**Overview of the calculated distance to the site's neighbours and change in volume per atom of point defects in crystals that contain tungsten**

The table reports distance to the site's neighbours and change in volume per atom for 13 point defects in crystals that contain tungsten. These values were not measured but calculated, with SevenNet-0 in SevenNet 0.13.0.

```json
[
  {"crystal": "Al5CuWMo", "crystal structure": "P4/mmm", "defect": "Ti-doped, cell of 32 atoms", "mean distance to neighbours (Å)": 2.8095, "change in volume (%)": 0.39},
  {"crystal": "WSi2", "crystal structure": "I4/mmm", "defect": "Gd-doped, cell of 27 atoms", "mean distance to neighbours (Å)": 2.7885, "change in volume (%)": 4.00},
  {"crystal": "Ti3Al2W3C4", "crystal structure": "P-3m1", "defect": "25% Fe", "mean distance to neighbours (Å)": 2.7753, "change in volume (%)": -2.61},
  {"crystal": "TaNbWP3", "crystal structure": "P3m1", "defect": "Pb-doped, cell of 24 atoms", "mean distance to neighbours (Å)": 2.7674, "change in volume (%)": 3.42},
  {"crystal": "W", "crystal structure": "bcc", "defect": "12.5% Mo", "mean distance to neighbours (Å)": 2.7605, "change in volume (%)": -0.24},
  {"crystal": "WSiGe", "crystal structure": "I4mm", "defect": "Cu-doped, cell of 27 atoms", "mean distance to neighbours (Å)": 2.7135, "change in volume (%)": 0.21},
  {"crystal": "W3Mo", "crystal structure": "Cmmm", "defect": "25% Cr", "mean distance to neighbours (Å)": 2.7094, "change in volume (%)": -1.34},
  {"crystal": "NbCuWMo", "crystal structure": "F-43m", "defect": "Co-doped, cell of 32 atoms", "mean distance to neighbours (Å)": 2.7015, "change in volume (%)": -0.35},
  {"crystal": "NbAl2Ru2WMo2", "crystal structure": "P-4m2", "defect": "12.5% Zn", "mean distance to neighbours (Å)": 2.6936, "change in volume (%)": 0.02},
  {"crystal": "ReW6", "crystal structure": "C2/m", "defect": "Cr-doped, cell of 28 atoms", "mean distance to neighbours (Å)": 2.6715, "change in volume (%)": -0.64},
  {"crystal": "TaCo6W", "crystal structure": "P-6m2", "defect": "16.7% Pt", "mean distance to neighbours (Å)": 2.6257, "change in volume (%)": 6.73},
  {"crystal": "WO3", "crystal structure": "P4/nmm", "defect": "F-doped, −0.8% biaxial strain in the (001) plane, cell of 32 atoms", "mean distance to neighbours (Å)": 2.0269, "change in volume (%)": -0.16},
  {"crystal": "Ti3WO8", "crystal structure": "Cmmm", "defect": "N-doped, cell of 24 atoms", "mean distance to neighbours (Å)": 1.9456, "change in volume (%)": 0.20}
]
```

Values of the change in volume per atom range from -2.61 % for Ti3Al2W3C4 with 25% Fe to 6.73 % for TaCo6W with 16.7% Pt. When the crystals are compared by distance to the site's neighbours, no consistent pattern in the change in volume per atom emerges. The change in volume per atom of Gd-doped WSi2 is 4.00 %, that of Ti3Al2W3C4 with 25% Fe is -2.61 %, although their distances to the site's neighbours are close, at 2.7885 Å and 2.7753 Å.